The table below lists the Fermi velocity and density of states near the Fermi level of 10 crystals that contain tantalum, calculated at the PBE level with CP2K 2026.2. Prior to these calculations, all structures were relaxed with PBEsol. The mean atomic mass is not a calculated result but follows directly from the chemical formula.

```json
[
  {"crystal": "TaNb3 (Fm-3m)", "mean Fermi velocity (×10⁵ m/s)": 5.39, "mean atomic mass (u)": 114.92, "DOS within 0.2 eV of the Fermi level (states/eV per atom)": 1.45},
  {"crystal": "TaWN2 (Imm2)", "mean Fermi velocity (×10⁵ m/s)": 5.52, "mean atomic mass (u)": 98.20, "DOS within 0.2 eV of the Fermi level (states/eV per atom)": 0.34},
  {"crystal": "TaW (CsCl type)", "mean Fermi velocity (×10⁵ m/s)": 7.10, "mean atomic mass (u)": 182.39, "DOS within 0.2 eV of the Fermi level (states/eV per atom)": 0.69},
  {"crystal": "TaMoN2 (P-6m2)", "mean Fermi velocity (×10⁵ m/s)": 3.52, "mean atomic mass (u)": 76.23, "DOS within 0.2 eV of the Fermi level (states/eV per atom)": 0.53},
  {"crystal": "TaB (Cmcm)", "mean Fermi velocity (×10⁵ m/s)": 6.27, "mean atomic mass (u)": 95.88, "DOS within 0.2 eV of the Fermi level (states/eV per atom)": 0.21},
  {"crystal": "HfTaSiC (R3m)", "mean Fermi velocity (×10⁵ m/s)": 4.56, "mean atomic mass (u)": 99.88, "DOS within 0.2 eV of the Fermi level (states/eV per atom)": 0.54},
  {"crystal": "TaNbN2 (P3m1)", "mean Fermi velocity (×10⁵ m/s)": 3.31, "mean atomic mass (u)": 75.47, "DOS within 0.2 eV of the Fermi level (states/eV per atom)": 0.24},
  {"crystal": "TaW2 (Fmmm)", "mean Fermi velocity (×10⁵ m/s)": 7.83, "mean atomic mass (u)": 182.88, "DOS within 0.2 eV of the Fermi level (states/eV per atom)": 0.44},
  {"crystal": "TaVRh2 (P4/mmm)", "mean Fermi velocity (×10⁵ m/s)": 3.97, "mean atomic mass (u)": 109.43, "DOS within 0.2 eV of the Fermi level (states/eV per atom)": 0.92},
  {"crystal": "TaMo (R-3m)", "mean Fermi velocity (×10⁵ m/s)": 5.73, "mean atomic mass (u)": 138.45, "DOS within 0.2 eV of the Fermi level (states/eV per atom)": 0.91}
]
```

The Fermi velocity is highest for TaW2 (7.83 ×10⁵ m/s) and lowest for TaNbN2 (3.31 ×10⁵ m/s). A higher mean atomic mass is mostly found in crystals whose Fermi velocity is also higher. This trend does not hold for every pair, however. Of TaB and TaNb3, TaB has the higher Fermi velocity (6.27 ×10⁵ m/s against 5.39 ×10⁵ m/s), yet its mean atomic mass (95.88 u) is lower than that of TaNb3 (114.92 u). For the 3 crystals that contain tungsten, the mean Fermi velocity amounts to 6.82 ×10⁵ m/s, whereas the other crystals have a mean of 4.68 ×10⁵ m/s.